For 7 point defects in crystals that contain aluminium, the table gives the gap between filled and empty levels and defect formation energy. These are calculated values, obtained with PBE in VASP 6.6.1.

\begin{tabular}{lrrrr}
\hline
crystal & crystal structure & defect & gap between filled and empty levels (eV) & defect formation energy (eV) \\
\hline
Al2InN3 & Cmc2\_1 & N vacancy (3-fold site), cell of 47 atoms & 0.00 & 4.3 \\
AlP & zinc blende & Al-on-P antisite, cell of 32 atoms & 0.00 & 5.7 \\
InAlN2 & Cm & In interstitial, cell of 37 atoms & 0.00 & 7.7 \\
AlGa3Sb4 & Pm & Ga-on-Al antisite (site 2 of 2), cell of 32 atoms & 0.02 & 0.0 \\
AlGa3O6 & Cm & Ga vacancy (site 2 of 3), cell of 39 atoms & 0.07 & 8.9 \\
Al2GaN3 & P3m1 & Al vacancy (site 2 of 4), cell of 47 atoms & 0.09 & 8.7 \\
Al4Sb2AsP & R3m & As-on-P antisite, cell of 32 atoms & 0.44 & 0.1 \\
\hline
\end{tabular}

Sorting the crystals by gap between filled and empty levels does not put them in any recognizable order of defect formation energy. Of all the crystals listed, the Ga vacancy in AlGa3O6 has the highest defect formation energy (8.9 eV) and the Ga-on-Al antisite in AlGa3Sb4 the lowest (0.0 eV). The mean defect formation energy is 6.9 eV for the 3 crystals that contain nitrogen and 3.7 eV for all others. The defects are neutral, and their energies are for atoms exchanged with the pure elements.